# Calculated values: minimum optical phonon frequency, volume per atom and maximum zone-centre phonon frequency without LO shift of crystals of space group I4mm that contain silicon

Listed here are the minimum optical phonon frequency, volume per atom and maximum zone-centre phonon frequency without LO shift of 8 crystals of space group I4mm that contain silicon. Each value was computed with r2SCAN in the unnamed plane-wave code.

```
crystal   min. optical phonon at Γ (cm⁻¹)  volume per atom (Å³)  max. phonon at Γ, no LO shift (cm⁻¹)
MoSiGe                              198.3                 14.19                                 366.1
WSiGe                               184.9                 14.22                                 373.6
ScIrSi3                              88.5                 16.19                                 459.1
LaRhSi3                             128.7                 18.01                                 360.7
LaIrSi3                             115.5                 18.14                                 379.4
LiLaSi3                             -96.8                 18.79                                 474.0
BaPtSi3                             117.6                 19.72                                 349.5
K2SiI5Br                            -31.7                 38.66                                 317.4
```

The volume per atom and the minimum optical phonon frequency tend to run opposite. A larger volume per atom usually comes with a lower minimum optical phonon frequency. Compare BaPtSi3 and ScIrSi3. The volume per atom is larger for BaPtSi3 (19.72 Å³) than for ScIrSi3 (16.19 Å³). The minimum optical phonon frequency is higher for BaPtSi3 (117.6 cm⁻¹) than for ScIrSi3 (88.5 cm⁻¹). K2SiI5Br has the largest volume per atom in the table, 38.66 Å³. MoSiGe has the smallest volume per atom, 14.19 Å³.

The table lists imaginary frequencies as negative numbers. Where one appears, the structure is not stable in this form.